# Crystals that contain silver: density of states near the Fermi level and volume per atom

For 8 crystals that contain silver, the density of states near the Fermi level and volume per atom listed here come from calculations with r2SCAN+D3(BJ), carried out in the unnamed plane-wave code. The mean atomic mass listed in the table is not a result of the calculations. It follows directly from the chemical formula.

```
crystal   structure  DOS within 0.2 eV of the Fermi level (states/eV per atom)  volume per atom (Å³)  mean atomic mass (u)
Ti4Al5Ag     P4/mmm                                                      0.643                15.780                 43.42
InCuAg2       P-6m2                                                      0.246                17.069                 98.53
In4CuAg        I422                                                      0.359                20.475                105.12
AgPd3        I4/mmm                                                      1.269                15.155                106.78
LiAgAuSn      F-43m                                                      0.220                17.562                107.62
InAg6Sn      P4/mmm                                                      0.291                18.166                110.09
Zr4AgAu      P4/mmm                                                      0.488                20.860                111.62
AgAu3        I4/mmm                                                      0.258                17.116                174.69
```

Knowing the density of states near the Fermi level of a crystal here says little about its volume per atom, as the two do not follow each other in any clear way.